### Table of density and shear modulus for crystals of four elements

The table lists the density and shear modulus of 10 crystals of four elements. All values were calculated with MACE-MPA-0 in MACE.

| crystal | structure | density (g/cm³) | shear modulus (GPa) |
|---|---|---|---|
| PtIr3Si3Ge | Pm | 12.82 | 89 |
| MnFe7Ni5Pt | P4mm | 9.40 | 86 |
| TaNbB2O8 | I-4m2 | 6.42 | 136 |
| NdMn6Si5Ge | P6mm | 6.35 | 75 |
| TaCrS2O2 | Cmmm | 5.90 | 66 |
| YFeBC | P4mm | 5.69 | 27 |
| Al2CdSO3 | R-3m | 4.67 | 45 |
| Li2NbOsS6 | R-3 | 4.54 | 25 |
| Si6GeSnC4 | P1 | 4.02 | 56 |
| Y2PBrCl2 | Pmmm | 3.48 | 27 |

There is a broad trend in the table. A higher density tends to go with a higher shear modulus, though not in every case. Compare YFeBC with Si6GeSnC4. With 5.69 g/cm³ against 4.02 g/cm³, YFeBC has the higher density. Its shear modulus, however, is lower, at 27 GPa against 56 GPa. The shear modulus is highest for TaNbB2O8, at 136 GPa, and lowest for Li2NbOsS6, at 25 GPa. The density alone does not settle the shear modulus. TaNbB2O8 and NdMn6Si5Ge are close in density (6.42 g/cm³, 6.35 g/cm³) yet differ clearly in shear modulus (136 GPa, 75 GPa).